**Computed mean nearest-neighbour distance and density of selected crystals that contain titanium**

For 11 crystals that contain titanium, the mean nearest-neighbour distance and density given here were calculated with PET-MAD-S 1.6, using UPET. While the other quantities are calculated, the mean atomic mass is fixed by the chemical formula.

| crystal | structure | mean nearest-neighbour distance (Å) | mean atomic mass (u) | density (g/cm³) |
|---|---|---|---|---|
| SrTiO3 | R3m | 2.068 | 37 | 5.1 |
| ZrTi2C3 | I4/mmm | 2.156 | 37 | 5.5 |
| TiNbB2 | Pmn2_1 | 2.109 | 41 | 6.1 |
| HfTi2WO8 | Cm | 1.898 | 49 | 6.4 |
| Ti3Mo3C2N4 | P3m1 | 2.151 | 43 | 7.0 |
| Hf2Ti3SiCN3 | Imm2 | 2.156 | 58 | 7.5 |
| Ti4Co7Ge6 | Im-3m | 2.443 | 61 | 7.9 |
| HfTi2MoC4 | P2/m | 2.181 | 52 | 8.1 |
| TiBiO3 | cubic perovskite | 2.124 | 61 | 8.4 |
| TiTa3C4 | Pm-3m | 2.216 | 80 | 12.2 |
| TiRe | Cmmm | 2.647 | 117 | 12.8 |

- The density and the mean nearest-neighbour distance tend to increase together: where the density is higher, the mean nearest-neighbour distance is mostly larger too.
- The tendency does not hold for TiBiO3 and ZrTi2C3. With a density of 8.4 g/cm³, TiBiO3 exceeds ZrTi2C3 (5.5 g/cm³) in this respect, but its mean nearest-neighbour distance of 2.124 Å is smaller than that of ZrTi2C3, which is 2.156 Å.
- The mean nearest-neighbour distance ranges from 1.898 Å for HfTi2WO8 to 2.647 Å for TiRe.